We calculated the density, formation energy and lattice parameter a of 16 crystals of space group Pn-3m with PET-OMAD-S, using UPET 0.3.1. The results are shown in the table below. The mean atomic mass is given for reference. It follows from the formula and is not something the calculations produce.

```
crystal	density (g/cm³)	mean atomic mass (u)	formation energy (eV/atom)	a (Å)
Hg3Sb2	9.17	169.1	0.219	6.740
Sn3Bi2	6.93	154.8	0.230	7.185
Cd3Bi2	7.69	151.0	0.219	6.883
Hg3As2	9.43	150.3	0.296	6.420
GaCd3Pt2	10.83	132.9	-0.232	6.252
Ga3CdPt2	10.69	118.6	-0.420	6.047
Cd3Sb2	6.42	116.2	0.149	6.696
Mg3Bi2	5.27	98.2	-0.112	6.765
Cd3As2	6.35	97.4	0.116	6.339
Zn3Sb2	5.96	87.9	0.173	6.258
Ag2S	5.42	82.6	0.037	5.336
Cd3P2	5.72	79.8	0.152	6.143
Mg3As2	3.16	44.6	-0.442	6.162
NaLi3S2	1.70	18.0	-1.221	5.947
SiC2N4	1.21	15.4	-0.249	6.672
Li2S	1.10	15.3	-0.988	5.179
```

The crystal with the highest formation energy is Hg3As2 (0.296 eV/atom), and the one with the lowest formation energy is NaLi3S2 (-1.221 eV/atom). As a rule, crystals with a higher mean atomic mass also have a higher formation energy, though the rule does not hold in every case.

One exception is given by Ga3CdPt2 and Cd3P2, with values of mean atomic mass of 118.6 u and 79.8 u and values of formation energy of -0.420 eV/atom and 0.152 eV/atom. Here the crystal with the higher mean atomic mass, Ga3CdPt2, has the lower formation energy. Likewise, GaCd3Pt2 and Zn3Sb2 do not fit the tendency. The mean atomic mass of GaCd3Pt2 (132.9 u) is higher than that of Zn3Sb2 (87.9 u), while the formation energy of GaCd3Pt2 (-0.232 eV/atom) is lower than the formation energy of Zn3Sb2 (0.173 eV/atom). SiC2N4 and Li2S have nearly the same mean atomic mass, 15.4 u and 15.3 u, but their formation energy differs clearly: -0.249 eV/atom against -0.988 eV/atom. It helps to compare groups. Among the 3 crystals that contain sulfur, the formation energy averages -0.724 eV/atom, whereas the remaining crystals average 0.008 eV/atom. Look at the series Zn3Sb2 0.173 eV/atom, Cd3Sb2 0.149 eV/atom, Hg3Sb2 0.219 eV/atom. The crystals share all elements but one, and that one moves down a group. The formation energy changes along the way, but not always in the same direction.